Films with (11-20) faces that contain selenium: mean nearest-neighbour distance and surface energy

Below are the mean nearest-neighbour distance and surface energy of 11 films with (11-20) faces that contain selenium. They were calculated with UPET, using PET-MAD-S 1.6.

| crystal | crystal structure | film | mean nearest-neighbour distance (Å) | surface energy (J/m²) |
|---|---|---|---|---|
| SrSnSe2(11-20) | R-3m | 8.8 Å | 2.81 | 0.45 |
| ZnHgSe2(11-20) | P3m1 | 4.1 Å | 2.43 | 0.22 |
| Mg3ZnSe4(11-20) | R-3m | 3.8 Å | 2.46 | 0.30 |
| MgCdSe2(11-20) | R3m | 8.6 Å | 2.55 | 0.45 |
| Pb2TeSe(11-20) | R-3m | 6.8 Å | 2.95 | 0.53 |
| CdHgSeS(11-20) | P3m1 | 4.2 Å | 2.49 | 0.24 |
| Pb5Te3Se2(11-20) | R-3m | 6.7 Å | 2.89 | 0.48 |
| SnPbSeS(11-20) | R3m | 6.4 Å | 2.64 | 0.46 |
| Zn2Hg2SeS3(11-20) | P3m1 | 6.1 Å | 2.37 | 0.32 |
| InCuSe2(11-20) | P3m1 | 6.1 Å | 2.44 | 0.36 |
| Cd3Te2Se(11-20) | P3m1 | 4.6 Å | 2.68 | 0.24 |

At 0.53 J/m², Pb2TeSe(11-20) showed the highest surface energy of the table. ZnHgSe2(11-20) showed the lowest surface energy, at 0.22 J/m². A larger mean nearest-neighbour distance generally went together with a higher surface energy. Cd3Te2Se(11-20) and InCuSe2(11-20) did not follow this tendency. Cd3Te2Se(11-20) had the larger mean nearest-neighbour distance of the two (2.68 Å against 2.44 Å), but its surface energy of 0.24 J/m² was lower than the 0.36 J/m² of InCuSe2(11-20). CdHgSeS(11-20) also departed from the tendency when compared with Zn2Hg2SeS3(11-20). Its mean nearest-neighbour distance was larger (2.49 Å against 2.37 Å), but its surface energy was lower (0.24 J/m² against 0.32 J/m²).